## Computed minimum direct gap, layer spacing, mean nearest-neighbour distance and interlayer binding energy for a set of sheets that contain tellurium

The table below lists the minimum direct gap, layer spacing, mean nearest-neighbour distance and interlayer binding energy of 15 sheets that contain tellurium, calculated with PBE+D3(BJ) in GPAW.

```
crystal                             form  minimum direct gap (eV)  layer spacing (Å)  mean nearest-neighbour distance (Å)  binding energy of the two layers (J/m²)
Al2TeSe             parallel, Se over Te                    1.750             9.0004                               2.5495                                    0.184
Bi2TeSe2         turned 180°, Se over Se                    1.083            10.8666                               2.9389                                    0.208
Y2Te2Se          turned 180°, Te over Te                    1.318            10.6627                               2.9593                                    0.257
Ga2TeSe          turned 180°, Te over Ga                    0.958             8.1621                               2.5179                                    0.297
PtTe2               parallel, Te over Te                    0.520             6.5698                               2.6860                                    0.298
GaTe          parallel, Te over a hollow                    1.308             8.3053                               2.5644                                    0.305
GaInTeSe   turned 180°, Te over a hollow                    1.080             8.2386                               2.6435                                    0.309
GaInTe2       parallel, Te over a hollow                    0.932             8.4786                               2.6910                                    0.311
MoTeSe           turned 180°, Se over Te                    0.818             7.2483                               2.5951                                    0.374
Bi2Te2S           turned 180°, Te over S                    0.700             9.9731                               3.0057                                    0.399
Bi2Te2Se         turned 180°, Te over Bi                    0.627            10.1223                               3.0487                                    0.407
BiSbTe2S          turned 180°, Te over S                    0.609             9.8844                               2.9583                                    0.409
SbAsTeSe2        turned 180°, Se over Te                    0.545             9.5737                               2.7708                                    0.413
Bi2Te3     parallel, Te over a deeper Te                    0.580            10.1596                               3.0935                                    0.448
WTeSe                parallel, Te over W                    0.859             6.6789                               2.6032                                    0.568
```

The layer spacing is largest for Bi2TeSe2 (10.8666 Å) and smallest for PtTe2 (6.5698 Å). Crystals with a larger mean nearest-neighbour distance tend to have a larger layer spacing as well.

One departure from the trend involves PtTe2 and Al2TeSe: PtTe2 has the larger mean nearest-neighbour distance of the two (2.6860 Å versus 2.5495 Å) but the smaller layer spacing (6.5698 Å versus 9.0004 Å). Comparable values of the mean nearest-neighbour distance (2.6860 Å for PtTe2, 2.6910 Å for GaInTe2) are accompanied by distinctly different values of the layer spacing (6.5698 Å and 8.4786 Å).